Computed change in volume per atom and distance to the site's neighbours of point defects in crystals that contain oxygen

I ran PBE calculations in VASP 6.6.1 for 10 point defects in crystals that contain oxygen, and the table gives the resulting change in volume per atom and distance to the site's neighbours.

```
crystal,crystal structure,defect,change in volume (%),mean distance to neighbours (Å)
LuScB2O6,R-3,"Ca-doped, cell of 40 atoms",1.355,2.37
ZnHgC2O6,R-3,"Ag-doped, cell of 40 atoms",-0.605,2.40
Li2NbAsO6,R3,"P-doped, cell of 40 atoms",-1.806,1.75
K2Si2Pb2O7,P-3,"N-doped, cell of 26 atoms",0.620,1.73
BaTiO3,R3m,"Rb-doped, −1% biaxial strain in the (0001) plane, cell of 35 atoms",-0.087,2.90
W3MoO12,Pmm2,"V-doped, cell of 32 atoms",-0.326,1.84
Na2TaNbO6,R3,"Cd-doped, cell of 30 atoms",-0.249,2.51
WMoO6,P4mm,"Ta-doped, −1.5% biaxial strain in the (001) plane, cell of 32 atoms",0.915,1.93
MgZn4O5,I-4m2,10% Cl,7.229,2.45
Ba2I2O,Ibam,12.5% Te,-0.174,3.85
```

The distance to the site's neighbours does not follow the change in volume per atom in any recognisable pattern here. The largest change in volume per atom in the table belongs to MgZn4O5 with 10% Cl (7.229 %), and the smallest to P-doped Li2NbAsO6 (-1.806 %).